**Results for crystals with the rock-salt structure: minimum direct gaps**

This table holds calculated minimum direct gaps for 16 crystals with the rock-salt structure. The method was mBJ, run in VASP. The crystal structures were relaxed beforehand with PBEsol. The mean atomic mass was worked out from the formula. The calculations did not produce it.

<table>
<tr><th>crystal</th><th>mean atomic mass (u)</th><th>minimum direct gap (eV)</th></tr>
<tr><td>NaH</td><td>12.0</td><td>7.227</td></tr>
<tr><td>LiF</td><td>13.0</td><td>12.700</td></tr>
<tr><td>KH</td><td>20.1</td><td>6.125</td></tr>
<tr><td>AlN</td><td>20.5</td><td>6.659</td></tr>
<tr><td>NaF</td><td>21.0</td><td>11.105</td></tr>
<tr><td>ZnO</td><td>40.7</td><td>4.379</td></tr>
<tr><td>RbH</td><td>43.2</td><td>5.472</td></tr>
<tr><td>MgSe</td><td>51.6</td><td>3.806</td></tr>
<tr><td>CaSe</td><td>59.5</td><td>3.662</td></tr>
<tr><td>LiI</td><td>66.9</td><td>5.775</td></tr>
<tr><td>CsH</td><td>67.0</td><td>4.339</td></tr>
<tr><td>SrSe</td><td>83.3</td><td>3.587</td></tr>
<tr><td>GeTe</td><td>100.1</td><td>0.146</td></tr>
<tr><td>SrTe</td><td>107.6</td><td>3.001</td></tr>
<tr><td>BaTe</td><td>132.5</td><td>2.556</td></tr>
<tr><td>PbSe</td><td>143.1</td><td>0.858</td></tr>
</table>

In most pairs of crystals, the one with the higher mean atomic mass has the smaller minimum direct gap. NaF is an exception. Its mean atomic mass is higher than that of KH, 21.0 u against 20.1 u. Yet its minimum direct gap is larger, 11.105 eV against 6.125 eV. For LiF, the minimum direct gap is 12.700 eV. No other crystal here reaches that. At the other end stands GeTe, with 0.146 eV.